### Table of Young's modulus, Poisson's ratio and minimum direct gap for crystals of space group R-3m

The table lists the Young's modulus, Poisson's ratio and minimum direct gap of 7 crystals of space group R-3m, calculated with PBEsol in VASP 6.6.1.

| crystal | Young's modulus (GPa) | Poisson's ratio | minimum direct gap (eV) |
|---|---|---|---|
| Al2CO | 316 | 0.23 | 0.60 |
| LuTeF | 72 | 0.32 | 0.72 |
| HfGe5N8 | 340 | 0.24 | 0.98 |
| Ga4C3 | 250 | 0.22 | 1.20 |
| Tl2BrCl | 20 | 0.35 | 1.94 |
| AlGaCu2O4 | 187 | 0.32 | 2.12 |
| KN3 | 13 | 0.38 | 4.54 |

The highest Poisson's ratio belongs to KN3, the lowest to Ga4C3. Where the Poisson's ratio is higher, the Young's modulus is mostly lower. Compare HfGe5N8 and Ga4C3: the Poisson's ratio is 0.24 against 0.22, the Young's modulus 340 GPa against 250 GPa, so HfGe5N8 combines a higher Poisson's ratio with a Young's modulus that is higher.